I calculated the minimum optical phonon frequency and bulk modulus for 14 crystals that contain antimony with SevenNet-0, using SevenNet, and list the results below.

| crystal | structure | min. optical phonon at Γ (cm⁻¹) | bulk modulus (GPa) |
|---|---|---|---|
| LiYRhSb | F-43m | 98 | 111 |
| Si3Sb4 | P6_3 | 30 | 34 |
| Na2LiSbO4 | P-6m2 | 27 | 54 |
| Ni3Si5Sb | P3m1 | 39 | 110 |
| Hf2Ta3CrSb2 | Pm | 80 | 156 |
| BaTaSbO6 | P312 | 85 | 81 |
| VSbO4 | I-4m2 | 147 | 137 |
| InCu2Sb | P-6m2 | 76 | 75 |
| Y4NbBi2SbS14 | C2/m | -71 | 64 |
| Na2NbSbO6 | R-3 | 68 | 133 |
| Ga2In3Sb2As3 | R3m | 28 | 42 |
| HgSbTe2 | P-6m2 | -79 | 31 |
| TiCrCo2Sb2 | R3m | 73 | 110 |
| Al5SbP2N2 | R3m | 47 | 77 |

Crystals with a higher bulk modulus mostly have a higher minimum optical phonon frequency as well. Na2NbSbO6 and BaTaSbO6 go against this: Na2NbSbO6 has the higher bulk modulus of the two (133 GPa against 81 GPa), yet its minimum optical phonon frequency is lower (68 cm⁻¹ against 85 cm⁻¹). Of all entries, VSbO4 shows the highest minimum optical phonon frequency (147 cm⁻¹) and HgSbTe2 the lowest (-79 cm⁻¹).

I report imaginary phonon frequencies with a minus sign in the table. A structure with such a mode is not stable in this form.